Below you will find 14 crystals that contain aluminium. Their band gaps were calculated with r2SCAN+rVV10, and VASP was the program used. One detail to keep in mind is that the crystal structures were relaxed with r2SCAN before these calculations were made. Keep in mind that the mean atomic mass needs no calculation of this kind, since the formula already fixes it.

\begin{tabular}{lrrr}
\hline
crystal & structure & band gap (eV) & mean atomic mass (u) \\
\hline
TaAl2W3Mo2 & C2 & 0.00 & 122.3 \\
HfNb3Al2C2 & P3m1 & 0.00 & 66.9 \\
Al5Ni2Ru3 & P2/m & 0.00 & 55.6 \\
Al2RhIr & P4/mmm & 0.00 & 87.3 \\
Ta3AlC2 & P6\_3/mmc & 0.00 & 99.0 \\
AlMo3 & Immm & 0.00 & 78.7 \\
AlGaIn8As10 & Cm & 0.29 & 88.2 \\
AlIn2SbAs2 & Imm2 & 0.38 & 88.0 \\
Sc5AlN6 & C2/m & 0.51 & 28.0 \\
Al4SbAs2P & P-42m & 0.91 & 51.3 \\
Al7As6P & R3m & 1.70 & 47.8 \\
SrHfAl2O6 & P4/mmm & 2.55 & 41.6 \\
Al2PO5 & P-1 & 4.18 & 20.6 \\
LaYAl2O6 & Imm2 & 4.64 & 37.8 \\
\hline
\end{tabular}

One trend stands out: when the mean atomic mass is higher, the band gap is in most cases smaller. Not every pair follows it. Compare AlIn2SbAs2 and Al5Ni2Ru3: the mean atomic mass of AlIn2SbAs2 is 88.0 u, that of Al5Ni2Ru3 is 55.6 u, but for the band gap we find 0.38 eV for AlIn2SbAs2 and 0.00 eV for Al5Ni2Ru3, so the band gap of AlIn2SbAs2 is larger. Another counterexample comes from AlGaIn8As10 and HfNb3Al2C2. If you look at the mean atomic mass, AlGaIn8As10 has the higher value (88.2 u against 66.9 u). Now look at the band gap. Here AlGaIn8As10 has 0.29 eV and HfNb3Al2C2 has 0.00 eV, so the band gap of AlGaIn8As10 is larger than that of HfNb3Al2C2. The 3 crystals that contain oxygen have a mean band gap of 3.79 eV. For the others, the mean is 0.34 eV.